## Computed maximum gap near the Fermi level and change in volume per atom of point defects in crystals that contain hafnium

The maximum gap near the Fermi level and change in volume per atom in the following table were computed in the unnamed plane-wave code with r2SCAN+rVV10, for 13 point defects in crystals that contain hafnium.

| crystal | crystal structure | defect | max. gap near the Fermi level (eV) | change in volume (%) |
|---|---|---|---|---|
| HfCu2Se3 | C2/m | P-doped, cell of 24 atoms | 0.359 | -1.579 |
| SrHfO3 | I4/mcm | Zr-doped, cell of 40 atoms | 4.634 | 0.225 |
| HfSe2 | CdI2 type | Pt-doped, cell of 27 atoms | 0.832 | -0.883 |
| BaHfN2 | P4/nmm | Ti-doped, cell of 32 atoms | 1.486 | -1.378 |
| CaHf2PbO6 | Imm2 | Sr-doped, cell of 40 atoms | 3.806 | 0.773 |
| ZrHf3O8 | P-4m2 | 16.7% Si | 4.873 | -2.657 |
| HfS2 | CdI2 type | Co-doped, cell of 27 atoms | 1.239 | -3.955 |
| Hf3N4 | I-43d | Ca-doped, cell of 28 atoms | 1.611 | 1.000 |
| Ba3HfTi2O9 | Pmm2 | Sr-doped, cell of 30 atoms | 2.630 | -1.289 |
| HfSiO4 | I4_1/amd | Zn-doped, cell of 48 atoms | 5.570 | 1.486 |
| HfO2 | P4_2/nmc | Te-doped, cell of 48 atoms | 3.815 | 0.774 |
| Na2HfZnO4 | C2/m | 16.7% La | 3.606 | 2.776 |
| HfS3 | P2_1/m | Te-doped, cell of 32 atoms | 1.167 | 2.519 |

The change in volume per atom does not follow the maximum gap near the Fermi level in any obvious pattern here. Of all the crystals here, Zn-doped HfSiO4 has the largest maximum gap near the Fermi level (5.570 eV), while P-doped HfCu2Se3 has the smallest (0.359 eV).